### Films that contain aluminium: electron affinity, ionisation energy, band gap and surface energy

For 12 films that contain aluminium I ran PBEsol calculations in GPAW to get the electron affinity, ionisation energy, band gap and surface energy. The values are in the table.

| crystal | crystal structure | film | electron affinity (eV) | ionisation energy (eV) | band gap (eV) | surface energy (J/m²) |
|---|---|---|---|---|---|---|
| AlGaBSb3(11-20) | P3m1 | 8.3 Å | 4.286 | 4.719 | 0.433 | 0.50 |
| Al2Ga3Sb5(100) | Imm2 | 4.3 Å | 3.821 | 4.974 | 1.154 | 0.50 |
| AlGa2As2P(100) | I-4m2 | 4.0 Å | 3.640 | 5.359 | 1.719 | 0.68 |
| AlIn2P2N(11-20) | P3m1 | 7.7 Å | 4.458 | 5.382 | 0.924 | 0.71 |
| Al2InAs3(100) | I-4m2 | 8.2 Å | 4.203 | 5.169 | 0.966 | 0.71 |
| Al2In3SbP4(010) | Cm | 6.2 Å | 4.780 | 5.286 | 0.505 | 0.73 |
| InAlN2(110) | P4/mmm | 4.4 Å | 3.659 | 3.878 | 0.219 | 0.89 |
| Al4AsP3(010) | Cm | 9.8 Å | 4.779 | 5.617 | 0.838 | 0.94 |
| AlHO2(001) | Pa-3 | 7.1 Å | 2.865 | 6.942 | 4.077 | 1.01 |
| Y2ScAlO6(11-20) | P-6m2 | 7.0 Å | 1.931 | 5.150 | 3.219 | 1.15 |
| AlIn5N6(10-10) | P31m | 10.4 Å | 4.797 | 5.413 | 0.616 | 1.50 |
| Al2O3(110) | C2/m | 11.3 Å | 2.798 | 5.555 | 2.757 | 2.38 |

The band gap runs from 0.219 eV for InAlN2(110) up to 4.077 eV for AlHO2(001). As a rough rule, a larger band gap comes with a smaller electron affinity in these crystals. AlIn2P2N(11-20) and InAlN2(110) do not fit the trend: band gap 0.924 eV against 0.219 eV, yet electron affinity 4.458 eV against 3.659 eV, so the electron affinity of AlIn2P2N(11-20) is larger. Averaged over the 3 crystals that contain oxygen, the band gap is 3.351 eV. For the rest it is 0.819 eV.